This table holds ionisation energy, electron affinity and minimum direct gap for 17 films that contain aluminium. The values come from PBE+D3(BJ) calculations in CP2K. Structure relaxation was done separately, with PBEsol.

```
crystal           crystal structure    film  ionisation energy (eV)  electron affinity (eV)  minimum direct gap (eV)
AlGaS3(010)                      Cm   3.6 Å                   5.366                   3.965                     1.40
AlGaInP3(010)                  Imm2   7.9 Å                   5.389                   4.149                     1.60
AlN(10-10)                 wurtzite  13.5 Å                   5.703                   2.993                     2.83
AlGa2As3(010)                  Imm2   6.0 Å                   5.165                   4.933                     0.77
GaAlN2(010)                  Pmc2_1   5.4 Å                   5.795                   3.436                     2.57
Al2O3(001)                     C2/m  16.4 Å                   6.772                   3.895                     2.88
Al2PN(11-20)                    R3m   5.2 Å                   5.308                   4.509                     0.80
AlGa4AsP4(100)                 Imm2   5.8 Å                   5.415                   5.101                     0.72
AlCuSe2(110)                  I-42d   3.9 Å                   5.858                   3.386                     2.49
AlGaB2N4(010)                    Cm   7.1 Å                   5.301                   3.175                     2.13
AlInO3(100)                    C2/m   6.3 Å                   6.801                   4.188                     2.67
AlGaO3(11-20)                   R3c   4.9 Å                   6.895                   4.847                     2.05
Al2GaInO6(10-10)              P-3m1   5.5 Å                   6.416                   4.686                     1.73
Al2InP3(010)                   Imm2  17.8 Å                   5.578                   4.547                     1.65
AlInAg2Se4(100)                 I-4  12.0 Å                   5.731                   5.294                     0.59
Al3AsP2(11-20)                 P3m1   3.9 Å                   5.916                   3.747                     2.28
AlGa2P3(100)                  I-4m2   3.9 Å                   5.772                   3.728                     2.09
```

The largest minimum direct gap belongs to Al2O3(001), the smallest to AlInAg2Se4(100). The electron affinity tends to be smaller where the minimum direct gap is larger. One exception: Al2O3(001) has a larger minimum direct gap than AlGaB2N4(010) (2.88 eV against 2.13 eV), while its electron affinity is larger (3.895 eV against 3.175 eV). The minimum direct gap averages 1.26 eV over the 3 crystals that contain arsenic and 1.96 eV over all others.